**Computed band gaps of crystals of space group P4/nmm that contain oxygen**

Calculations with LAK in VASP gave band gaps for 8 crystals of space group P4/nmm that contain oxygen. The table collects the results. The structures used here come from an earlier relaxation with PBE. Mean atomic masses come from the chemical formula alone.

| crystal | band gap (eV) | mean atomic mass (u) |
|---|---|---|
| LaFeBiO | 0.00 | 104.93 |
| YFeBiO | 0.00 | 92.43 |
| ScFeBiO | 0.00 | 81.44 |
| LuFeBiO | 0.00 | 113.95 |
| WMoO6 | 0.25 | 46.97 |
| WO3 | 1.11 | 57.96 |
| MgPbO2 | 2.24 | 65.88 |
| BaSrHfTiO6 | 2.25 | 54.73 |

Crystals with a higher mean atomic mass mostly have a smaller band gap. The rule has exceptions. One exception is MgPbO2. Its mean atomic mass of 65.88 u exceeds the 46.97 u of WMoO6. Its band gap, 2.24 eV, is nevertheless larger than the 0.25 eV of WMoO6.